Listed below are 21 crystals that contain vanadium with their elastic constant C12 and shear modulus. All values were computed with PBEsol using the unnamed code.

| crystal | structure | C12 (GPa) | shear modulus (GPa) |
|---|---|---|---|
| VSiGe | P4/nmm | 154.77 | 121.9 |
| Na3VTe4 | P-43m | 2.75 | 1.4 |
| NbVN2 | P-6 | 220.90 | 235.7 |
| Sr2VReS6 | Fm-3m | 75.36 | 29.1 |
| V2In | I4/mmm | 117.29 | 91.1 |
| Ti3VCN3 | P4mm | 210.62 | 198.9 |
| VN | WC type | 206.68 | 281.4 |
| TaNbVC3 | I4mm | 238.31 | 216.7 |
| V6GeSn | Pm-3 | 146.82 | 47.9 |
| VRuSi | half-Heusler | 179.05 | 37.7 |
| VSi2 | I4/mmm | 175.94 | 136.7 |
| Ti2Ta2VC5 | R-3m | 150.65 | 218.6 |
| Li3VS4 | P-43m | 2.49 | 6.2 |
| VAu3 | P4/mmm | 137.18 | 44.1 |
| VCu3 | P4/mmm | 110.15 | 60.7 |
| VWC2 | P-3m1 | 150.28 | 222.2 |
| Rb4VGaF12 | P-3m1 | 13.52 | 5.6 |
| VWC2 | R3m | 201.18 | 55.8 |
| SrVAs2 | I4/mmm | 66.42 | 39.6 |
| HfV3N4 | P4/mmm | 253.65 | 159.7 |
| V4Pd5 | I4/mmm | 180.86 | 50.4 |

At the two ends of the range in shear modulus stand VN, with 281.4 GPa, and Na3VTe4, with 1.4 GPa. Crystals with a higher elastic constant C12 tend to have a higher shear modulus as well. An exception is VRuSi. With a higher elastic constant C12 than V2In (179.05 GPa and 117.29 GPa), it has the lower shear modulus (37.7 GPa and 91.1 GPa). Dividing the table by whether the crystals contain nitrogen gives 4 crystals with a mean shear modulus of 218.9 GPa and a remainder with a mean of 81.5 GPa.